Calculated effective electron mass, effective hole mass, formation energy and volume per atom of crystals that contain cadmium

The effective electron mass, effective hole mass, formation energy and volume per atom of 11 crystals that contain cadmium have been calculated with r2SCAN, using VASP. The results are collected in the following table.

```json
[
  {"crystal": "Cd4Te3Se", "structure": "P-4m2", "electron mass (mₑ)": 0.088, "hole mass (mₑ)": 0.2, "formation energy (eV/atom)": -0.599, "volume per atom (Å³)": 33.661},
  {"crystal": "Cd4Te3Se", "structure": "Cm", "electron mass (mₑ)": 0.095, "hole mass (mₑ)": 0.2, "formation energy (eV/atom)": -0.597, "volume per atom (Å³)": 33.632},
  {"crystal": "ZnCd5Te3Se3", "structure": "Cm", "electron mass (mₑ)": 0.096, "hole mass (mₑ)": 0.3, "formation energy (eV/atom)": -0.641, "volume per atom (Å³)": 30.876},
  {"crystal": "Mg2ZnCd2Te5", "structure": "R3m", "electron mass (mₑ)": 0.138, "hole mass (mₑ)": 0.3, "formation energy (eV/atom)": -0.748, "volume per atom (Å³)": 33.271},
  {"crystal": "MgCdTe2", "structure": "P3m1", "electron mass (mₑ)": 0.144, "hole mass (mₑ)": 0.4, "formation energy (eV/atom)": -0.808, "volume per atom (Å³)": 34.548},
  {"crystal": "Mg2Zn3Cd3O8", "structure": "Pm", "electron mass (mₑ)": 0.195, "hole mass (mₑ)": 0.6, "formation energy (eV/atom)": -1.758, "volume per atom (Å³)": 13.425},
  {"crystal": "Cs2Cd2Br3Cl3", "structure": "R-3m", "electron mass (mₑ)": 0.224, "hole mass (mₑ)": 0.7, "formation energy (eV/atom)": -1.670, "volume per atom (Å³)": 31.572},
  {"crystal": "BaCd2AsP", "structure": "P4mm", "electron mass (mₑ)": 0.239, "hole mass (mₑ)": 0.4, "formation energy (eV/atom)": -0.643, "volume per atom (Å³)": 30.088},
  {"crystal": "Cd2AsP3", "structure": "C2", "electron mass (mₑ)": 0.293, "hole mass (mₑ)": 0.6, "formation energy (eV/atom)": -0.158, "volume per atom (Å³)": 23.128},
  {"crystal": "Cd4P6ICl", "structure": "C2", "electron mass (mₑ)": 0.327, "hole mass (mₑ)": 0.5, "formation energy (eV/atom)": -0.418, "volume per atom (Å³)": 23.467},
  {"crystal": "ScAlCdTe4", "structure": "I-4", "electron mass (mₑ)": 0.449, "hole mass (mₑ)": 1.1, "formation energy (eV/atom)": -0.767, "volume per atom (Å³)": 34.981}
]
```

Crystals with a larger effective hole mass tend to have a larger effective electron mass as well. Against the trend, a larger effective hole mass is found for Cs2Cd2Br3Cl3 than for Cd4P6ICl (0.7 mₑ and 0.5 mₑ), whereas the effective electron mass of Cs2Cd2Br3Cl3 is smaller: 0.224 mₑ, compared with 0.327 mₑ. A deviation of the same kind is observed for Mg2Zn3Cd3O8 relative to BaCd2AsP. The effective hole mass of Mg2Zn3Cd3O8 is larger, at 0.6 mₑ against 0.4 mₑ, but a smaller effective electron mass is obtained for it (0.195 mₑ against 0.239 mₑ). Averaged over the 3 crystals that contain selenium, the effective electron mass is 0.093 mₑ, while the remaining crystals average 0.251 mₑ. Of all entries, ScAlCdTe4 has the largest effective electron mass, at 0.449 mₑ, while Cd4Te3Se (P-4m2) has the smallest, at 0.088 mₑ.